We calculated the elastic constant C11, elastic constant C44 and Fermi velocity of 7 crystals of three elements with PBE, using VASP 6.6.1. The results are shown in the table below.

| crystal | C11 (GPa) | C44 (GPa) | mean Fermi velocity (×10⁵ m/s) |
|---|---|---|---|
| TaCrC2 (P4/mmm) | 532.8 | 144.87 | 3.394 |
| HfAlC2 (P4/mmm) | 369.3 | 82.00 | 4.289 |
| TiBeCo2 (Heusler) | 323.1 | 107.58 | 3.183 |
| CdCo2Si (P4/mmm) | 292.4 | 79.63 | 3.186 |
| TiGa2Ag (Heusler) | 101.9 | 20.30 | 2.966 |
| Li2AgAu (Heusler) | 55.5 | 34.67 | 9.672 |
| NaInS (P4/mmm) | 37.0 | 7.04 | 6.023 |

The crystal with the highest elastic constant C44 is TaCrC2 (144.87 GPa), and the one with the lowest elastic constant C44 is NaInS (7.04 GPa). As a rule, crystals with a higher elastic constant C11 also have a higher elastic constant C44, though the rule does not hold in every case. We can see an exception when we compare HfAlC2 with TiBeCo2. HfAlC2 has the higher elastic constant C11 (369.3 GPa against 323.1 GPa), and yet its elastic constant C44 of 82.00 GPa is lower than the 107.58 GPa of TiBeCo2.